# Calculated values of formation energy and mean nearest-neighbour distance: crystals of space group P3m1

This entry collects formation energy and mean nearest-neighbour distance for 10 crystals of space group P3m1. The values come from PBEsol calculations carried out in GPAW. Mean atomic masses are taken from the chemical formula rather than from the calculations.

```
crystal   formation energy (eV/atom)  mean nearest-neighbour distance (Å)  mean atomic mass (u)
HfWSi                           0.03                               2.5514                130.14
Ge4SnPb                         0.14                               2.5688                102.74
CuAgPdBi                        0.21                               2.6955                121.70
CoCuAgIr                        0.18                               2.5928                105.64
Cd4TeSe3                       −0.50                               2.6502                101.77
Zn5In3                          0.15                               2.7875                 83.92
InCuAuPd                       −0.04                               2.6149                120.44
AlNiRh                         −0.35                               2.4705                 62.86
ZnHgO2                         −0.80                               2.0108                 74.49
HfWCN                          −0.70                               2.2032                 97.09
```

- CuAgPdBi has the highest formation energy in the table, at 0.21 eV/atom, while ZnHgO2 has the lowest, at −0.80 eV/atom.
- There is a broad tendency for the mean nearest-neighbour distance and the formation energy to rise together, with some exceptions.
- Cd4TeSe3 does not follow this pattern: its mean nearest-neighbour distance is larger than that of HfWSi (2.6502 Å against 2.5514 Å), yet its formation energy is lower (−0.50 eV/atom against 0.03 eV/atom).
- Splitting the table, the 3 crystals that contain copper give a mean formation energy of 0.12 eV/atom, while the others give −0.29 eV/atom.